### Surface energy and mean nearest-neighbour distance for films that contain platinum

Below are the surface energy and mean nearest-neighbour distance of 10 films that contain platinum. All values were calculated at the PET-MAD-S 1.6 level with UPET 0.3.1.

| crystal | crystal structure | film | surface energy (J/m²) | mean nearest-neighbour distance (Å) |
|---|---|---|---|---|
| PdPtSi2(010) | P2_1/m | 7.1 Å | 1.514 | 2.379 |
| PtGeSe(100) | Pca2_1 | 9.0 Å | 1.030 | 2.422 |
| Al3CuPt(11-20) | P3m1 | 8.5 Å | 1.401 | 2.479 |
| PtAs(11-20) | NiAs type | 7.8 Å | 0.712 | 2.495 |
| Pt2Mo(010) | Immm | 3.9 Å | 2.612 | 2.566 |
| Mg2PdPt(010) | C2/m | 9.0 Å | 1.275 | 2.629 |
| AlPt3(101) | I4/mcm | 8.9 Å | 1.706 | 2.633 |
| PdPt4(100) | C2/m | 12.0 Å | 1.882 | 2.687 |
| Y2PdPtBi2(11-20) | R3m | 4.7 Å | 1.073 | 2.726 |
| InAuPdPt(110) | Pmm2 | 9.5 Å | 1.070 | 2.773 |

In this set of crystals, the surface energy and the mean nearest-neighbour distance do not appear to be related in any clear way.